# Table of minimum direct gaps for crystals of space group Cm

Here we look at 14 crystals of space group Cm. The table shows their minimum direct gaps. We calculated these values with HSE06@PBE, using GPAW 26.7.0. Keep in mind how the structures were prepared. They were relaxed earlier with PBE. The mean atomic mass was not computed by the program. It is simply worked out from the formula.

\begin{tabular}{lrr}
\hline
crystal & mean atomic mass (u) & minimum direct gap (eV) \\
\hline
MgBe3O4 & 14.42 & 7.28 \\
SiGeO4 & 27.45 & 6.23 \\
Y2AlBN4 & 33.95 & 3.35 \\
AlGa2N3 & 34.74 & 3.66 \\
Al8GaInP10 & 35.51 & 2.25 \\
CaSiGe2S5 & 41.52 & 1.79 \\
Be3HgS4 & 44.48 & 2.89 \\
Al2GaIn3N6 & 46.02 & 1.83 \\
MgCd5O6 & 56.86 & 1.36 \\
Si5Ge6Sn & 57.91 & 0.85 \\
Rb4P3Br3 & 67.45 & 2.77 \\
Ge6TeSe3S2 & 72.03 & 0.90 \\
Ge2TeS & 76.23 & 1.08 \\
Lu4Te3O3 & 113.07 & 1.70 \\
\hline
\end{tabular}

The minimum direct gap and the mean atomic mass tend to move in opposite directions. Where the minimum direct gap is larger, the mean atomic mass is usually lower. A few crystals may not follow this. Here is one exception. The minimum direct gap of Lu4Te3O3 is 1.70 eV, and that of Si5Ge6Sn is 0.85 eV. So Lu4Te3O3 has the larger minimum direct gap. But the mean atomic mass of Lu4Te3O3 is higher: 113.07 u, compared with 57.91 u for Si5Ge6Sn. The same kind of exception appears with Rb4P3Br3 and CaSiGe2S5. With 2.77 eV, Rb4P3Br3 has the larger minimum direct gap of the two, since CaSiGe2S5 has 1.79 eV. Its mean atomic mass, however, is higher. It is 67.45 u for Rb4P3Br3 and 41.52 u for CaSiGe2S5. The table contains 4 crystals that contain oxygen. For these, the mean minimum direct gap comes to 4.14 eV. For all others it comes to 2.14 eV. Which crystal has the largest minimum direct gap? The answer is MgBe3O4, with 7.28 eV. The smallest minimum direct gap is found for Si5Ge6Sn, with 0.85 eV.